## Crystals of two elements, with calculated volume per atom, elastic constant C44, Young's modulus and Poisson's ratio

The table lists volume per atom, elastic constant C44, Young's modulus and Poisson's ratio for 8 crystals of two elements. All values were calculated with vdW-DF-C09 in SIESTA.

\begin{tabular}{lrrrr}
\hline
crystal & volume per atom (Å³) & C44 (GPa) & Young's modulus (GPa) & Poisson's ratio \\
\hline
TiO2 (Pa-3) & 9.52 & 100 & 292 & 0.3193 \\
VRh3 (Cu3Au type) & 13.35 & 219 & 431 & 0.2479 \\
PdSe2 (Pa-3) & 20.09 & 27 & 68 & 0.3750 \\
HfS2 (CdI2 type) & 21.30 & 16 & 79 & 0.2095 \\
NbSe2 (P6\_3/mmc) & 21.90 & 7 & 57 & 0.3062 \\
LaAu (CsCl type) & 24.98 & 26 & 49 & 0.3992 \\
NbTe2 (P6\_3/mmc) & 26.60 & 18 & 65 & 0.2672 \\
LiLa (CsCl type) & 27.65 & 28 & 34 & 0.2804 \\
\hline
\end{tabular}

The volume per atom mostly runs against the Young's modulus. A higher Young's modulus tends to mean a smaller volume per atom. An example that breaks the trend is VRh3, whose Young's modulus of 431 GPa is higher than the 292 GPa of TiO2, but whose volume per atom of 13.35 Å³ is larger than the 9.52 Å³ of TiO2. The volume per atom of LiLa is 27.65 Å³, the largest here. The volume per atom of TiO2 is 9.52 Å³, the smallest here.